Crystals of three elements: shear modulus, maximum zone-centre phonon frequency without LO shift and bulk modulus

The table lists the shear modulus, maximum zone-centre phonon frequency without LO shift and bulk modulus of 16 crystals of three elements, calculated with MACE-MPA-0 in MACE.

```
crystal,structure,shear modulus (GPa),"max. phonon at Γ, no LO shift (cm⁻¹)",bulk modulus (GPa)
SiSnS4,P2,6,453,22
AlCoNi,half-Heusler,18,291,128
MgTiS3,P1,27,419,37
GaIn6P7,R3m,29,336,68
Al4GaAs5,Imm2,35,338,81
Ni3RuSi8,R-3m,36,338,158
Al5As4P,R3m,37,408,87
Cu2AgPt,P2,45,212,143
TaAl2Co,I-4m2,46,360,166
TaCo2Mo,Cmmm,78,206,232
MnFe4Co2,Fmm2,83,268,175
Zr3NbO8,I4/mmm,89,632,237
ZrTiSi2,Pmc2_1,96,388,150
TiNbGe4,F222,103,278,156
FeCo5Pt6,Cmmm,107,229,230
NbVN2,Pmm2,127,540,314
```

Sorting the table by bulk modulus leaves the maximum zone-centre phonon frequency without LO shift without a clear pattern. A mean maximum zone-centre phonon frequency without LO shift of 483 cm⁻¹ holds for the 3 crystals that contain niobium, and one of 327 cm⁻¹ for the others.